The elastic constant C11, mean nearest-neighbour distance and maximum zone-centre phonon frequency without LO shift of crystals of space group R-3m

We calculated the elastic constant C11, mean nearest-neighbour distance and maximum zone-centre phonon frequency without LO shift of 15 crystals of space group R-3m with PET-OMat-S+D3(BJ), using UPET, and collect the results here.

```
crystal     C11 (GPa)  mean nearest-neighbour distance (Å)  max. phonon at Γ, no LO shift (cm⁻¹)
Ba2PI           49.36                                 3.31                                207.22
Sb2Te3          54.83                                 3.03                                161.21
PbBi6Se10       77.06                                 2.92                                178.76
SrMgSe2         90.06                                 2.85                                259.16
As2Te2S        115.55                                 2.75                                248.60
Sb2S3           81.45                                 2.70                                283.90
MgGa2Se4        83.51                                 2.42                                314.02
YInN2          310.63                                 2.38                                572.04
MgPbN2         300.07                                 2.30                                489.05
Sc4C3          172.01                                 2.18                                600.78
Sc2Al2InN5     426.02                                 2.15                                709.30
Hf3Si3N8       342.68                                 1.97                                898.17
ZrGe5N8        429.60                                 1.95                                820.66
SiGe5N8        514.69                                 1.91                                836.32
Ti3Si3N8       409.60                                 1.91                                894.83
```

The elastic constant C11 is highest for SiGe5N8, with 514.69 GPa, and lowest for Ba2PI, with 49.36 GPa. The mean nearest-neighbour distance and the elastic constant C11 tend to move in opposite directions, so a larger mean nearest-neighbour distance usually comes with a lower elastic constant C11. One exception is SrMgSe2, with a mean nearest-neighbour distance of 2.85 Å and an elastic constant C11 of 90.06 GPa, compared with Sb2S3, with a mean nearest-neighbour distance of 2.70 Å and an elastic constant C11 of 81.45 GPa. Its mean nearest-neighbour distance is larger, but its elastic constant C11 is higher. The mean nearest-neighbour distance of MgGa2Se4 (2.42 Å) is close to that of YInN2 (2.38 Å), yet their elastic constant C11 differs clearly, at 83.51 GPa and 310.63 GPa.